### Crystals of space group P6_3/mcm that contain silicon: lattice parameter c and volume per atom

Calculations with r2SCAN in GPAW supply the lattice parameter c and volume per atom of the 6 crystals of space group P6_3/mcm that contain silicon shown below.

\begin{tabular}{lrr}
\hline
crystal & c (Å) & volume per atom (Å³) \\
\hline
Ti3V2Si3 & 4.9328 & 14.31 \\
Mo5Si3 & 5.0432 & 14.45 \\
Ta5Si3 & 5.2424 & 15.98 \\
Nb5Si3 & 5.2542 & 16.23 \\
Zr3Ti2Si3 & 5.3239 & 17.50 \\
Zr3Ta2Si3 & 5.3810 & 17.83 \\
\hline
\end{tabular}

In this table the order by volume per atom is identical to the order by lattice parameter c for every crystal. The largest volume per atom in the table belongs to Zr3Ta2Si3 (17.83 Å³). The smallest is that of Ti3V2Si3 (14.31 Å³).